For 6 crystals that contain silicon we calculated the mean nearest-neighbour distance and density with SCAN0 in VASP 6.6.1, and the results are in the table below.

```
crystal             mean nearest-neighbour distance (Å)  density (g/cm³)
Be2SiGeP4 (I-4)                                  2.1885              3.0
Be2SiGeAs2P2 (P1)                                2.2105              3.9
Be2SiGeAs4 (I-4)                                 2.2746              4.6
Zn2SiSnAs4 (I-4)                                 2.4076              5.2
SiSn (zinc blende)                               2.5846              4.6
Zn2SiSnSb4 (I-4)                                 2.6200              5.5
```

There is a rough trend that the mean nearest-neighbour distance is larger where the density is higher. Zn2SiSnAs4 and SiSn go the other way. Although the density of Zn2SiSnAs4 (5.2 g/cm³) is higher than that of SiSn (4.6 g/cm³), the mean nearest-neighbour distance of Zn2SiSnAs4 (2.4076 Å) is smaller than that of SiSn (2.5846 Å). In terms of mean nearest-neighbour distance, Be2SiGeP4 sits at the low end with 2.1885 Å and Zn2SiSnSb4 at the high end with 2.6200 Å.